For 10 films with (11-20) faces, the mean nearest-neighbour distance and surface energy given here were computed at the CHGNet 0.3.0+D3(BJ) level using the chgnet package.

```json
[
  {"crystal": "K2BrCl(11-20)", "crystal structure": "R-3m", "film": "4.6 Å", "mean nearest-neighbour distance (Å)": 3.0710, "surface energy (J/m²)": 0.294},
  {"crystal": "MgZnTe2(11-20)", "crystal structure": "R3m", "film": "8.8 Å", "mean nearest-neighbour distance (Å)": 2.6338, "surface energy (J/m²)": 0.335},
  {"crystal": "InP(11-20)", "crystal structure": "wurtzite", "film": "8.3 Å", "mean nearest-neighbour distance (Å)": 2.5067, "surface energy (J/m²)": 0.386},
  {"crystal": "Ga3AlAs4(11-20)", "crystal structure": "P3m1", "film": "4.1 Å", "mean nearest-neighbour distance (Å)": 2.4207, "surface energy (J/m²)": 0.538},
  {"crystal": "LiAgCl2(11-20)", "crystal structure": "R3m", "film": "6.0 Å", "mean nearest-neighbour distance (Å)": 2.3575, "surface energy (J/m²)": 0.256},
  {"crystal": "Al2GaAsP2(11-20)", "crystal structure": "P3m1", "film": "7.9 Å", "mean nearest-neighbour distance (Å)": 2.3446, "surface energy (J/m²)": 0.703},
  {"crystal": "Zn2SeS(11-20)", "crystal structure": "R3m", "film": "7.9 Å", "mean nearest-neighbour distance (Å)": 2.3255, "surface energy (J/m²)": 0.550},
  {"crystal": "CdZnS2(11-20)", "crystal structure": "P3m1", "film": "4.0 Å", "mean nearest-neighbour distance (Å)": 2.3152, "surface energy (J/m²)": 0.419},
  {"crystal": "MgZnO2(11-20)", "crystal structure": "R-3m", "film": "4.6 Å", "mean nearest-neighbour distance (Å)": 2.0339, "surface energy (J/m²)": 2.024},
  {"crystal": "LiCoO2(11-20)", "crystal structure": "R-3m", "film": "5.7 Å", "mean nearest-neighbour distance (Å)": 1.8944, "surface energy (J/m²)": 1.280}
]
```

- In general, the surface energy falls as the mean nearest-neighbour distance rises, though not in every case.
- The trend does not hold for MgZnTe2(11-20) and LiAgCl2(11-20). Although the mean nearest-neighbour distance of MgZnTe2(11-20) is larger (2.6338 Å compared with 2.3575 Å), its surface energy of 0.335 J/m² is higher than the 0.256 J/m² of LiAgCl2(11-20).
- Likewise, Al2GaAsP2(11-20) has a larger mean nearest-neighbour distance than CdZnS2(11-20) (2.3446 Å and 2.3152 Å, respectively), but a higher surface energy (0.703 J/m² and 0.419 J/m²).
- Of all entries, K2BrCl(11-20) shows the largest mean nearest-neighbour distance (3.0710 Å). At the other end stands LiCoO2(11-20), with 1.8944 Å.